The table lists volume per atom and density for 8 crystals that contain lanthanum, calculated with PBE in VASP. The mean atomic mass follows directly from the formula and is not a calculated value.

| crystal | mean atomic mass (u) | volume per atom (Å³) | density (g/cm³) |
|---|---|---|---|
| La2Hf2O (P-3m1) | 130.2 | 23.47 | 9.209 |
| RbLaSn3 (R3m) | 116.1 | 47.27 | 4.079 |
| La3LuO2 (Immm) | 103.9 | 35.01 | 4.930 |
| La2Zr3O (P6mm) | 94.6 | 26.71 | 5.880 |
| La3N2 (P4mm) | 88.9 | 27.24 | 5.422 |
| La2NbO5 (I4/m) | 56.3 | 15.76 | 5.936 |
| La2NbO5 (I4mm) | 56.3 | 15.70 | 5.959 |
| Na3La2P3 (R32) | 55.0 | 23.49 | 3.885 |

La2Hf2O has the highest density (9.209 g/cm³), Na3La2P3 the lowest (3.885 g/cm³). Where the volume per atom is larger, the density is lower in most cases. The comparison between La3LuO2 and Na3La2P3 breaks the pattern. The volume per atom is 35.01 Å³ for La3LuO2 and 23.49 Å³ for Na3La2P3, but the density of La3LuO2, 4.930 g/cm³, is higher than the 3.885 g/cm³ found for Na3La2P3. Although the atoms of La3LuO2 take up more room than those of Na3La2P3, their mean mass of 103.9 u against 55.0 u more than makes up for it. Since density is mean atomic mass divided by volume per atom, that is the full reason La3LuO2 is denser. The 5 crystals that contain oxygen have a mean density of 6.383 g/cm³. The others average 4.462 g/cm³. For La2Hf2O and Na3La2P3 the volume per atom is close, 23.47 Å³ against 23.49 Å³, while the density clearly differs, 9.209 g/cm³ against 3.885 g/cm³.